Density of states near the Fermi level and Fermi velocity of crystals of space group R-3m that contain nitrogen

For 6 crystals of space group R-3m that contain nitrogen, the density of states near the Fermi level and Fermi velocity were calculated with rSCAN in VASP and are given in the table. Prior to these calculations, the structures had been relaxed with PBE. The mean atomic mass is not a calculated result but follows from the formula.

| crystal | mean atomic mass (u) | DOS within 0.2 eV of the Fermi level (states/eV per atom) | mean Fermi velocity (×10⁵ m/s) |
|---|---|---|---|
| Ca2N | 31.4 | 0.277 | 5.013 |
| Ti2N | 36.6 | 0.809 | 3.027 |
| ZrTiN2 | 41.8 | 0.396 | 6.742 |
| Sr2N | 63.1 | 0.304 | 4.936 |
| Hf2CN | 95.7 | 0.214 | 9.304 |
| Ba2N | 96.2 | 0.516 | 3.165 |

Crystals with a higher Fermi velocity tend to have a lower density of states near the Fermi level. An exception is ZrTiN2: its Fermi velocity is higher than that of Ca2N (6.742 ×10⁵ m/s against 5.013 ×10⁵ m/s), yet its density of states near the Fermi level is higher (0.396 states/eV per atom against 0.277 states/eV per atom). Along Ca2N 0.277 states/eV per atom, Sr2N 0.304 states/eV per atom, Ba2N 0.516 states/eV per atom, where only one element changes down a group, the density of states near the Fermi level increases at every step.